Change in volume per atom, density of states near the Fermi level and distance to the site's neighbours for a set of point defects in crystals that contain ruthenium

We calculated the change in volume per atom, density of states near the Fermi level and distance to the site's neighbours of 10 point defects in crystals that contain ruthenium. The method was r2SCAN, and the program was VASP 6.6.1.

| crystal | crystal structure | defect | change in volume (%) | DOS within 0.4 eV of the Fermi level (states/eV per atom) | mean distance to neighbours (Å) |
|---|---|---|---|---|---|
| Co2NiRuSi8 | P4/mmm | Ga-doped, cell of 24 atoms | 3.69 | 0.25 | 2.519 |
| RuSi | CsCl type | Ag-doped, cell of 32 atoms | 1.65 | 0.25 | 2.603 |
| RuWO4 | Cmmm | 6.25% P | 4.47 | 0.32 | 2.204 |
| Al2CoRu | R-3m | Zn-doped, cell of 32 atoms | 1.21 | 0.35 | 2.728 |
| TiRuO4 | P-42_1m | 12.5% N | 2.38 | 0.49 | 2.064 |
| Al3Cu4Ru3 | Pm | 12.5% Pd | 1.76 | 0.56 | 2.672 |
| Al4RhRu3 | Im-3m | Pt-doped, cell of 32 atoms | 0.27 | 0.60 | 2.616 |
| YRu3B2 | P6/mmm | 16.7% Lu | -0.26 | 0.63 | 3.117 |
| TiNbAl2Ru4 | P4/mmm | Zn-doped, cell of 32 atoms | 0.00 | 0.65 | 2.655 |
| ScRu | CsCl type | Ta-doped, cell of 32 atoms | -0.30 | 0.75 | 2.700 |

As a rule, the change in volume per atom is smaller where the density of states near the Fermi level is higher. The rule does not always hold. Among the departures from this tendency is TiRuO4 with 12.5% N. Its density of states near the Fermi level of 0.49 states/eV per atom exceeds the 0.25 states/eV per atom of Ag-doped RuSi, whereas its change in volume per atom (2.38 %) is larger than the 1.65 % found for Ag-doped RuSi. Al3Cu4Ru3 with 12.5% Pd and Zn-doped Al2CoRu also break the trend. The density of states near the Fermi level of Al3Cu4Ru3 with 12.5% Pd is higher, at 0.56 states/eV per atom against 0.35 states/eV per atom. But the change in volume per atom of Al3Cu4Ru3 with 12.5% Pd is larger, at 1.76 % against 1.21 %.